## Calculated values: volume per atom and density of crystals of space group Pmmn

For 8 crystals of space group Pmmn, the table gives the volume per atom and density as calculated with PBEsol in VASP 6.6.1.

| crystal | volume per atom (Å³) | density (g/cm³) |
|---|---|---|
| TiNF | 15.4 | 2.9 |
| HF | 8.2 | 2.0 |
| RuB2 | 8.8 | 7.7 |
| CuTe | 22.2 | 7.2 |
| TiClO | 16.4 | 3.4 |
| TiIN | 20.7 | 5.0 |
| NiSi | 11.3 | 6.4 |
| TiNCl | 17.2 | 3.1 |

In this set, the volume per atom does not follow the density in any clear way. Density is given by the mean atomic mass in u over the volume per atom in Å³, times 1.6605 for g/cm³. The 4 crystals that contain titanium have a mean volume per atom of 17.4 Å³, the others one of 12.6 Å³.